A worked example: volume per atom, band gap, density and formation energy in crystals that contain zinc

We calculated the volume per atom, band gap, density and formation energy of 12 crystals that contain zinc with PBE, running the calculations in the unnamed plane-wave code. The table gathers the results. Calculations with PBE usually underestimate band gaps compared with measurements. As a rule, volumes from PBE come out slightly larger than measured values, so the densities come out slightly too low.

```
crystal         structure  volume per atom (Å³)  band gap (eV)  density (g/cm³)  formation energy (eV/atom)
MgZn3Cd8Pd2Pt2       Fmm2                 18.12          0.000            9.869                     −0.2155
ZnIn2Ag           Heusler                 22.00          0.000            7.604                      0.0938
ZnHg4S5               R3m                 25.47          0.000            6.701                     −0.2616
ZnSnO2              P-4m2                 15.74          0.000            5.698                     −1.0558
ZnSe             wurtzite                 23.58          1.190            5.083                     −0.7050
Zn6Te3SeS2           P31m                 25.29          0.324            5.024                     −0.5610
Li2Nb2ZnO7         I4/mmm                 11.80          1.220            4.421                     −2.1370
Mg2Zn2Cd2Se5S        P3m1                 26.10          1.025            4.407                     −0.8444
ZnCdP4               F222                 20.87          0.781            4.002                     −0.1629
MgZnSeS              P3m1                 23.39          1.661            3.562                     −0.9991
MgZnSi2P3N             P1                 17.48          1.430            3.002                     −0.4491
K4ZnBiAs              R3m                 41.81          0.499            2.869                     −0.4101
```

Even with nearly equal density, at 5.083 g/cm³ for ZnSe and 5.024 g/cm³ for Zn6Te3SeS2, the two crystals differ clearly in band gap, which is 1.190 eV and 0.324 eV. A crystal with a higher density will, more often than not, have a smaller band gap. The trend breaks for Li2Nb2ZnO7 and K4ZnBiAs: Li2Nb2ZnO7 has a higher density (4.421 g/cm³, against 2.869 g/cm³ for K4ZnBiAs), but the band gap of Li2Nb2ZnO7 is larger, at 1.220 eV against 0.499 eV. A second case worth looking at involves ZnSe and ZnCdP4. Here ZnSe has the higher density, with 5.083 g/cm³ against 4.002 g/cm³ for ZnCdP4. Its band gap, however, is larger, at 1.190 eV compared with 0.781 eV for ZnCdP4.